Crystals that contain copper: calculated Fermi velocity and density of states near the Fermi level

For 11 crystals that contain copper, the Fermi velocity and density of states near the Fermi level given below were obtained from LDA calculations performed in CP2K. Geometries were taken from a prior relaxation with PBE. The column for mean atomic mass is derived from the formula and does not depend on the calculations.

```
crystal,mean atomic mass (u),mean Fermi velocity (×10⁵ m/s),DOS within 0.2 eV of the Fermi level (states/eV per atom)
ZnCu (CsCl type),64.46,13.070,0.248
AlCu2Mo (P4/mmm),62.51,6.348,0.302
MgCuSn (half-Heusler),68.85,10.271,0.334
CuAgO2 (C2/m),50.85,2.090,0.383
Cu2BiSb (P-6m2),114.46,8.185,0.419
ScCu3 (I4/mmm),58.90,4.914,0.484
TiCu (P4/nmm),55.71,3.839,0.620
La2CuSi (P4/mmm),92.36,3.387,0.767
CoNiCuMo (I-4m2),69.28,2.768,0.804
ZnCuIN (R3m),67.46,2.732,0.849
TiAlNiCu (P4mm),49.27,3.298,0.926
```

The data show a tendency for the density of states near the Fermi level to be lower in crystals whose Fermi velocity is higher. Comparing La2CuSi with CuAgO2 gives a counterexample. The Fermi velocity of La2CuSi (3.387 ×10⁵ m/s) exceeds that of CuAgO2 (2.090 ×10⁵ m/s), while the density of states near the Fermi level of La2CuSi (0.767 states/eV per atom) is higher than that of CuAgO2 (0.383 states/eV per atom). The lowest density of states near the Fermi level in the table is that of ZnCu (0.248 states/eV per atom), and the highest density of states near the Fermi level is that of TiAlNiCu (0.926 states/eV per atom).